Table of minimum direct gaps, crystals that contain zirconium

The table below lists the minimum direct gaps of 18 crystals that contain zirconium, calculated with RPBE in GPAW 26.7.0. Structural relaxation was carried out separately, with PBEsol, before the present calculations. The mean atomic mass listed in the table is not a calculated result. It follows directly from the chemical formula.

| crystal | structure | mean atomic mass (u) | minimum direct gap (eV) |
|---|---|---|---|
| ZrHfSi2O8 | I-4m2 | 37.8 | 5.228 |
| ZrHf3O8 | Pmm2 | 62.9 | 4.738 |
| ZrHfSi2O8 | C222 | 37.8 | 3.711 |
| BaZr2PbO6 | Pmm2 | 62.3 | 3.653 |
| Ba2ZrHfO6 | Fm-3m | 64.0 | 3.443 |
| ZrTi3O8 | Pm | 30.2 | 3.262 |
| ZrSO | P2_13 | 46.4 | 3.046 |
| ZrTiPb2O6 | P4mm | 64.9 | 2.954 |
| ZrTiPb2O6 | R3m | 64.9 | 2.808 |
| Zr2HfTiO8 | Immm | 44.7 | 2.740 |
| ZrZnAl2N4 | Pm | 33.3 | 2.533 |
| PbZrO3 | cubic perovskite | 69.3 | 2.494 |
| ZrHfGeO6 | P3m1 | 48.7 | 2.413 |
| Zr3Si3N8 | P-6 | 33.6 | 2.183 |
| ZrSi3O8 | P2/m | 25.3 | 1.394 |
| Ba2Zr6BCl17 | I4/m | 55.2 | 1.192 |
| ScZr2CuO6 | I-42m | 38.7 | 1.106 |
| ZrSnSe4 | I-4 | 87.6 | 1.079 |

The largest minimum direct gap in the table belongs to ZrHfSi2O8 (I-4m2), at 5.228 eV. The smallest belongs to ZrSnSe4, at 1.079 eV. For these crystals, knowing the mean atomic mass gives little indication of the minimum direct gap. The 6 crystals that contain hafnium have a mean minimum direct gap of 3.712 eV, the remaining ones a mean of 2.309 eV.